## Crystals that contain tellurium: mean nearest-neighbour distance and maximum atomic spin moment

For 8 crystals that contain tellurium, the mean nearest-neighbour distance and maximum atomic spin moment were calculated with PBEsol using VASP 6.6.1. The results are given in the table.

```
crystal               mean nearest-neighbour distance (Å)  max. spin moment of an atom (μB)
VTeO4 (P2_1/c)                                     1.8648                             0.984
Pr2TeO2 (P-3m1)                                    2.5069                             1.866
MnTeO (I-4m2)                                      2.1606                             2.848
CrCdTeSe (R3m)                                     2.5937                             3.629
MnZnTe2 (Pmmm)                                     2.8178                             3.927
MnCu4HgGe2Te8 (Amm2)                               2.5743                             3.996
MnTe (R-3m)                                        2.8312                             3.998
MnHgTe2 (Cm)                                       2.7008                             4.088
```

Among the listed crystals, the mean nearest-neighbour distance is largest for MnTe (2.8312 Å) and smallest for VTeO4 (1.8648 Å). A larger mean nearest-neighbour distance is mostly accompanied by a larger maximum atomic spin moment in this table. An exception is Pr2TeO2: its mean nearest-neighbour distance is larger than that of MnTeO (2.5069 Å against 2.1606 Å), yet its maximum atomic spin moment is smaller (1.866 μB against 2.848 μB).